The table below contains 7 sheets that contain antimony, together with their minimum direct gap and ionisation energy as calculated in SIESTA 5.4.2 with PBEsol+D3. The structures entering these calculations were taken from an earlier relaxation with PBE+D3(BJ).

\begin{tabular}{lrrr}
\hline
crystal & form & minimum direct gap (eV) & ionisation energy (eV) \\
\hline
BiSb3Te6 & 2 layers & 0.48 & 4.78 \\
BiSb5Te6Se3 & 2 layers & 0.48 & 4.82 \\
BiSbTe3 & 2 layers & 0.51 & 4.83 \\
BiSb3Te4Se2 & single layer & 1.04 & 5.09 \\
Bi2Sb2Te3Se3 & single layer & 1.02 & 5.33 \\
BiSbTeSe2 & 2 layers & 0.70 & 5.55 \\
BiSbS3 & single layer & 0.97 & 5.87 \\
\hline
\end{tabular}

In most cases, the crystals with a larger minimum direct gap are also those with a higher ionisation energy. The tendency does not hold for every pair. For BiSb3Te4Se2, the minimum direct gap is larger than for BiSbTeSe2 (1.04 eV and 0.70 eV), but the ionisation energy is lower (5.09 eV and 5.55 eV).